Results for crystals of space group I-42m, band gaps

For 11 crystals of space group I-42m, the band gaps were computed with rSCAN in VASP 6.6.1. The table shows them. The structures used here were relaxed beforehand with PBEsol. Unlike the other columns, the mean atomic mass follows directly from the formula. The calculations do not establish that all of these crystals can be made. A few of them exist only on paper.

| crystal | mean atomic mass (u) | band gap (eV) |
|---|---|---|
| CdCu2SiTe4 | 97.25 | 0.719 |
| MgZn3Te4 | 91.36 | 2.031 |
| V2FeCoNi6Pd6 | 75.46 | 0.000 |
| KNb2BiO6 | 52.99 | 0.000 |
| LiGa2AgS4 | 47.81 | 1.935 |
| Na2FeSnS4 | 43.60 | 0.408 |
| LiGa2CuS4 | 42.27 | 1.498 |
| LaYSc2O6 | 41.37 | 3.753 |
| LaYAl2O6 | 37.78 | 4.209 |
| KScNb2O6 | 36.59 | 0.000 |
| MgZn3O4 | 35.56 | 1.834 |

I see no clear link between the mean atomic mass and the band gap here.